The following 6 crystals of space group Pbcm were calculated with MACE-MPA-0 in MACE. The table gives their density, lattice parameter b and volume per atom. The column for mean atomic mass is derived from the formula of each crystal and involves no calculation.

| crystal | density (g/cm³) | b (Å) | volume per atom (Å³) | mean atomic mass (u) |
|---|---|---|---|---|
| KCSN | 1.816 | 6.6759 | 22.2 | 24.29 |
| NaHO | 2.121 | 5.9870 | 10.4 | 13.33 |
| Ni2BC | 7.093 | 7.1410 | 8.2 | 35.05 |
| FeCoB | 7.926 | 5.0046 | 8.8 | 41.86 |
| HfFe2Si2 | 9.008 | 6.9579 | 12.8 | 69.27 |
| FeGePb | 9.904 | 6.5093 | 18.8 | 111.89 |

The lattice parameter b ranges from 5.0046 Å for FeCoB to 7.1410 Å for Ni2BC. Knowing the mean atomic mass of a crystal here says little about its lattice parameter b.